The net spin moments per atom of 10 crystals of space group R-3 were calculated with PBEsol, using FLEUR MaX-R8.1, and are collected in the table. The crystal structures had previously been relaxed with PBE. Unlike the other columns, the mean atomic mass comes directly from the formula.

\begin{tabular}{lrr}
\hline
crystal & net moment per atom (μB) & mean atomic mass (u) \\
\hline
Li8VO6 & 0.067 & 13.5 \\
Sr2YRuO6 & 0.300 & 46.1 \\
La2CrAlO6 & 0.300 & 45.3 \\
LiRuF6 & 0.375 & 27.7 \\
La2GaFeO6 & 0.498 & 49.9 \\
FeCoO3 & 0.693 & 32.6 \\
V2Te3 & 0.793 & 96.9 \\
TiMnO3 & 1.000 & 30.2 \\
VCrTe3 & 1.010 & 97.1 \\
Cr2Te3 & 1.214 & 97.4 \\
\hline
\end{tabular}

The net spin moment per atom ranges from 0.067 μB for Li8VO6 to 1.214 μB for Cr2Te3. The net spin moment per atom and the mean atomic mass tend to rise together.

TiMnO3 and Sr2YRuO6 go against this: TiMnO3 has the larger net spin moment per atom (1.000 μB against 0.300 μB), yet its mean atomic mass is lower (30.2 u against 46.1 u). Crystals that contain tellurium (3 of them) have an average net spin moment per atom of 1.006 μB, and the others one of 0.462 μB. Compare TiMnO3 and VCrTe3: the net spin moment per atom is 1.000 μB and 1.010 μB, practically the same, but the mean atomic mass is 30.2 u and 97.1 u.